Table of mean nearest-neighbour distance and formation energy for crystals of space group I4/mmm

I calculated the mean nearest-neighbour distance and formation energy for 13 crystals of space group I4/mmm with PBEsol, using Quantum ESPRESSO 7.5, and list the results below. Note on the table: the mean atomic mass is taken from the formula and is not a calculated quantity.

```
crystal,mean nearest-neighbour distance (Å),formation energy (eV/atom),mean atomic mass (u)
Al3Ru2,2.5366,-0.6717,57
Sr3Ga2O6,2.0654,-2.4912,45
Sr2RuO4,2.0992,-2.1996,49
Sn4PbS5,2.8432,-0.4848,84
CoNi4Si10,2.3097,-0.4806,38
CaC2,1.6868,0.0726,21
BaFe2As2,2.5066,-0.5710,80
Ti2VC3,2.0862,-0.7867,30
TiAl4,2.7908,-0.1769,31
BaSrBi,3.4251,-0.7654,145
WSi2,2.5939,-0.4459,80
Na2BeO2,1.8019,-1.7807,17
Zr2Hf5C7,2.3052,-0.9936,83
```

On the whole, the mean atomic mass rises with the mean nearest-neighbour distance, though not for every pair. TiAl4 goes against this. Its mean nearest-neighbour distance is larger than that of Zr2Hf5C7 (2.7908 Å against 2.3052 Å), yet its mean atomic mass is lower (31 u against 83 u).

Of all entries, BaSrBi shows the largest mean nearest-neighbour distance (3.4251 Å) and CaC2 the smallest (1.6868 Å). With mean nearest-neighbour distance values of 2.8432 Å and 2.7908 Å, Sn4PbS5 and TiAl4 are almost equal in this respect, yet their mean atomic mass differs clearly: 84 u against 31 u.